Crystals of space group P-31m that contain oxygen: Young's modulus, Debye temperature, longitudinal speed of sound and lattice parameter c

The table lists the Young's modulus, Debye temperature, longitudinal speed of sound and lattice parameter c of 7 crystals of space group P-31m that contain oxygen. All values were calculated with PBEsol in the unnamed code.

| crystal | Young's modulus (GPa) | elastic Debye temperature (K) | longitudinal speed of sound (km/s) | c (Å) |
|---|---|---|---|---|
| ThSn2O6 | 173.50 | 409 | 5.8 | 5.0013 |
| CaCo2O6 | 137.67 | 527 | 6.7 | 4.9839 |
| ThHf2O6 | 187.66 | 388 | 5.4 | 4.9201 |
| ThZr2O6 | 182.20 | 443 | 6.2 | 4.8957 |
| CaRh2O6 | 111.41 | 415 | 5.6 | 4.8226 |
| CaIr2O6 | 109.51 | 334 | 4.6 | 4.8001 |
| CaRu2O6 | 113.86 | 422 | 5.7 | 4.7645 |

The Debye temperature ranges from 334 K for CaIr2O6 to 527 K for CaCo2O6. Crystals with a higher longitudinal speed of sound mostly have a higher Debye temperature as well. An exception is ThSn2O6. Its longitudinal speed of sound of 5.8 km/s is higher than the 5.6 km/s of CaRh2O6. Its Debye temperature of 409 K is lower than the 415 K of CaRh2O6. Along CaCo2O6 527 K, CaRh2O6 415 K, CaIr2O6 334 K, only one element is replaced, each time by the next one down its group. Each step lowers the Debye temperature.